**Change in volume per atom and distance to the site's neighbours for a set of point defects in crystals that contain barium**

Calculations with SevenNet-0+D3(BJ) in SevenNet gave the change in volume per atom and distance to the site's neighbours of 6 point defects in crystals that contain barium, which are collected in this table.

```
crystal      crystal structure                      defect  change in volume (%)  mean distance to neighbours (Å)
BaSrTi2O6                 I4mm                    16.7% As                  29.9                             2.54
BaSr7Ti8O24              Pm-3m  La-doped, cell of 40 atoms                   0.0                             2.72
BaTiO3                    Amm2                    5.56% Cl                   5.2                             2.35
BaAl2O4                 P6_322                      25% Pb                   8.4                             2.19
BaSrNiWO6                F-43m  Cs-doped, cell of 40 atoms                   0.7                             2.92
BaCd2TeC                  P3m1   I-doped, cell of 30 atoms                   0.6                             3.38
```

In most cases, a larger distance to the site's neighbours went with a smaller change in volume per atom. BaSrTi2O6 with 16.7% As and BaTiO3 with 5.56% Cl went against this. With a distance to the site's neighbours of 2.54 Å, BaSrTi2O6 with 16.7% As exceeded BaTiO3 with 5.56% Cl, at 2.35 Å, yet the change in volume per atom of BaSrTi2O6 with 16.7% As was 29.9 % and thus larger than the 5.2 % of BaTiO3 with 5.56% Cl. The calculated change in volume per atom was largest for BaSrTi2O6 with 16.7% As (29.9 %) and smallest for La-doped BaSr7Ti8O24 (0.0 %).